I ran PBE calculations in VASP for 8 films that contain arsenic and collected their maximum atomic spin moment and density of states near the Fermi level in the table below. Structure relaxation was done earlier, with PBEsol.

\begin{tabular}{lrrrr}
\hline
crystal & crystal structure & film & max. spin moment of an atom (μB) & DOS within 0.2 eV of the Fermi level (states/eV per atom) \\
\hline
LiMnAs(100) & P4/nmm & 9.6 Å & 2.920 & 0.47 \\
CrPdSbAs(10-10) & – & 7 Å, As at the surface & 2.879 & 0.54 \\
Mn3AsP2(100) & – & 8 Å, As at the surface & 2.458 & 0.77 \\
MnAs(100) & Pnma & 8.1 Å & 3.193 & 0.61 \\
MnPtAs(110) & half-Heusler & 8.4 Å & 3.905 & 0.38 \\
RbFe2As2(101) & I4/mmm & 7.2 Å & 2.202 & 0.75 \\
KFe2As2(101) & I4/mmm & 7.1 Å & 2.199 & 0.74 \\
CsFe2As2(101) & I4/mmm & 7.2 Å & 2.220 & 0.76 \\
\hline
\end{tabular}

- Of all entries, Mn3AsP2(100) comes out with the highest density of states near the Fermi level (0.77 states/eV per atom). The lowest density of states near the Fermi level is that of MnPtAs(110), at 0.38 states/eV per atom.
- As a rule in this table, a larger maximum atomic spin moment goes together with a lower density of states near the Fermi level.
- Mn3AsP2(100) and KFe2As2(101) go against this. Mn3AsP2(100) has the larger maximum atomic spin moment of the two, 2.458 μB compared with 2.199 μB, but its density of states near the Fermi level, 0.77 states/eV per atom, is higher than the 0.74 states/eV per atom of KFe2As2(101).
- The 3 crystals that contain iron have a mean density of states near the Fermi level of 0.75 states/eV per atom, the others one of 0.55 states/eV per atom.